A comparison of crystals that contain sodium by elastic constant C12, mean nearest-neighbour distance, minimum optical phonon frequency and elastic constant C11

This table contains 13 crystals that contain sodium together with their elastic constant C12, mean nearest-neighbour distance, minimum optical phonon frequency and elastic constant C11. None of the values were taken from elsewhere, since I calculated all of them with PET-MAD-S 1.6 in UPET 0.3.1.

| crystal | structure | C12 (GPa) | mean nearest-neighbour distance (Å) | min. optical phonon at Γ (cm⁻¹) | C11 (GPa) |
|---|---|---|---|---|---|
| K3Na2Br5 | I4/mmm | 15.8 | 3.12 | 28.6 | 30.6 |
| NaInCl4 | R-3m | 48.2 | 2.64 | -86.6 | 35.1 |
| NaBO2 | I-42d | 75.0 | 1.68 | 174.4 | 337.7 |
| NaInF4 | R-3m | 70.9 | 2.17 | 117.1 | 125.1 |
| Na2PtSi2 | P-3m1 | 18.7 | 2.53 | 52.5 | 26.4 |
| NaInBr4 | R-3m | 41.2 | 2.80 | -92.1 | 29.6 |
| NaInH4 | R-3m | 40.1 | 2.05 | -177.3 | 46.5 |
| Na6CS | P-6m2 | 35.3 | 2.64 | -115.5 | 24.9 |
| Na2AuSn | F-43m | 36.7 | 3.02 | 67.3 | 60.5 |
| NaBiSeS | R3m | 23.9 | 2.90 | 72.8 | 79.8 |
| NaIn3 | Cu3Au type | 23.7 | 3.29 | 65.2 | 48.1 |
| NaAgIBr | R3m | 22.0 | 2.97 | 48.1 | 40.4 |
| NaSbTeSe | R3m | 21.0 | 2.99 | 52.4 | 62.1 |

I found the highest minimum optical phonon frequency for NaBO2, at 174.4 cm⁻¹, while the lowest belongs to NaInH4, at -177.3 cm⁻¹. When I compared the minimum optical phonon frequency with the elastic constant C11, a higher minimum optical phonon frequency was most of the time linked to a higher elastic constant C11. An example that breaks the pattern is Na2PtSi2 compared with NaInH4. Its minimum optical phonon frequency (52.5 cm⁻¹) is higher than that of NaInH4 (-177.3 cm⁻¹), and still its elastic constant C11 (26.4 GPa) is lower than the 46.5 GPa of NaInH4.

Some frequencies in the table are negative. These are imaginary frequencies, and they show that the structure is not stable as it is.